### Effective electron mass, volume per atom, static permittivity and lattice parameter c of crystals of space group Cc that contain sulfur

The table below lists effective electron mass, volume per atom, static permittivity and lattice parameter c for 6 crystals of space group Cc that contain sulfur. All values were calculated with PBEsol in the unnamed plane-wave code.

```
crystal,electron mass (mₑ),volume per atom (Å³),static relative permittivity,c (Å)
GaInTeS2,0.220,28.1,9.76,7.12
Ga2TeSeS,0.355,26.7,9.89,7.12
In2SeS2,0.165,26.4,13.01,7.41
In2S3,0.194,25.5,11.50,7.35
AlGaTeS2,0.362,25.0,9.11,7.06
Ga2S3,0.231,21.3,10.44,7.00
```

The largest effective electron mass belongs to AlGaTeS2, with 0.362 mₑ. The smallest belongs to In2SeS2, with 0.165 mₑ. Effective electron mass and static permittivity mostly move in opposite directions. Where the effective electron mass is larger, the static permittivity is usually lower. Ga2TeSeS is one case that doesn't fit. Its effective electron mass of 0.355 mₑ is larger than the 0.220 mₑ of GaInTeS2. Its static permittivity of 9.89 is higher than the 9.76 of GaInTeS2. 3 crystals in the table contain indium. Their mean effective electron mass is 0.193 mₑ, against 0.316 mₑ for the others.